Below are the distance to the site's neighbours, change in volume per atom and substitution energy of 10 point defects in crystals that contain indium, all calculated with r2SCAN+rVV10 using the unnamed plane-wave code.

```
crystal     crystal structure                      defect  mean distance to neighbours (Å)  change in volume (%)  substitution energy (eV)
ScAlGaInO6                 R3  Zr-doped, cell of 40 atoms                            2.130                  1.06                     2.120
Al2In3N5                  R3m  Pb-doped, cell of 40 atoms                            2.231                  1.12                     2.495
AlIn3N4                 P-43m  Cd-doped, cell of 32 atoms                            2.236                  2.77                     5.186
Ba2In2O5                 Ima2  Pb-doped, cell of 36 atoms                            2.269                  2.01                     2.429
InP               zinc blende  Fe-doped, cell of 32 atoms                            2.358                 −1.63                     1.352
Mg2InAgS4               I-42m  Ga-doped, cell of 40 atoms                            2.417                  0.31                     2.965
InCuSe2                 I-42d  Au-doped, cell of 32 atoms                            2.565                 −1.10                     1.971
InS                      Pnnm  Hg-doped, cell of 32 atoms                            2.698                 −2.86                     1.828
In2SbAs                 P-4m2  Te-doped, cell of 32 atoms                            2.940                  2.27                     0.333
InGe2SbTe5               P3m1   I-doped, cell of 36 atoms                            3.284                  0.96                    −0.127
```

The largest distance to the site's neighbours in the table belongs to I-doped InGe2SbTe5 (3.284 Å), the smallest to Zr-doped ScAlGaInO6 (2.130 Å). The substitution energy and the distance to the site's neighbours tend to move in opposite directions in this set. Ga-doped Mg2InAgS4 does not follow this: its substitution energy is higher than that of Zr-doped ScAlGaInO6 (2.965 eV against 2.120 eV), yet its distance to the site's neighbours is larger (2.417 Å against 2.130 Å). For the crystals that contain aluminium, 3 in all, the mean distance to the site's neighbours comes to 2.199 Å, against 2.647 Å for the remaining ones. The defects are neutral, and their energies are for atoms exchanged with the pure elements.